Computed density and volume per atom of crystals of four elements

For 12 crystals of four elements, the density and volume per atom listed in the table are results of calculations carried out with the chgnet package at the CHGNet 0.3.0 level. Unlike the other entries, the mean atomic mass is taken from the formula rather than from the calculations.

```
crystal,mean atomic mass (u),density (g/cm³),volume per atom (Å³)
WSi2GeO8 (Pm),37,6.47,9.42
Lu2ScAlO6 (I4/m),52,7.76,11.08
TaNbV2O8 (P-1),42,6.03,11.57
Ca2ScVO6 (P2_1/c),27,3.79,11.92
Sc2NiSnO6 (P-6m2),36,4.88,12.37
Ba2VSbO6 (P4/mmm),54,6.42,14.05
Ta4Co2WMo (P4/mmm),140,14.60,15.95
NbAlSe2O2 (Cmmm),52,5.37,15.95
Ba2NdSbO6 (R-3),64,6.49,16.30
Ba2TaBiO6 (P4/mmm),76,7.69,16.42
Sr4MgZr3O10 (I-4m2),45,4.25,17.56
Na5MnSO2 (P4/mmm),26,2.16,19.96
```

The volume per atom spans the range from 9.42 Å³ for WSi2GeO8 to 19.96 Å³ for Na5MnSO2. Knowing the volume per atom of a crystal in this set says little about its density, since the two vary without any evident pattern. Since density is the mean atomic mass divided by the volume per atom, it can be computed in g/cm³ by taking the mass in u, dividing by the volume in Å³, and multiplying by 1.6605. The 3 crystals that contain scandium have a mean volume per atom of 11.79 Å³, compared with 15.24 Å³ for the remainder.